Calculated net spin moments per atom across crystals that contain manganese

Using LDA in SIESTA 5.4.2, we calculated the net spin moments per atom of 12 crystals that contain manganese, and the results are listed below. The geometries come from an earlier relaxation with PBE. Unlike the other columns, the mean atomic mass comes straight from the formula rather than from the calculations.

```
crystal      structure  net moment per atom (μB)  mean atomic mass (u)
Y2MnNiO6         P-6m2                       0.4                    39
Y2MnCoO6         P-6m2                       0.6                    39
Li3Mn2Zn3         P4mm                       0.9                    41
Mn2In2N3Cl3      P-6m2                       0.7                    49
BaMn2PbO6        P-6m2                       0.6                    55
MnPBr           Pca2_1                       0.3                    55
MnCoAs2         Pmn2_1                       0.3                    66
MnCd2SeS2         P3m1                       0.8                    70
Mn3FeRu2As3       Amm2                       1.3                    72
Mn3Ni3Sn2           Pm                       0.5                    72
BaMnBiP         I4/mmm                       0.0                   108
Mn2CuBiTe4          Cm                       1.2                   112
```

In this table, net spin moment per atom and mean atomic mass show no clear relation to each other. At the top end of the net spin moment per atom range sits Mn3FeRu2As3 with 1.3 μB, and at the bottom end sits BaMnBiP with 0.0 μB.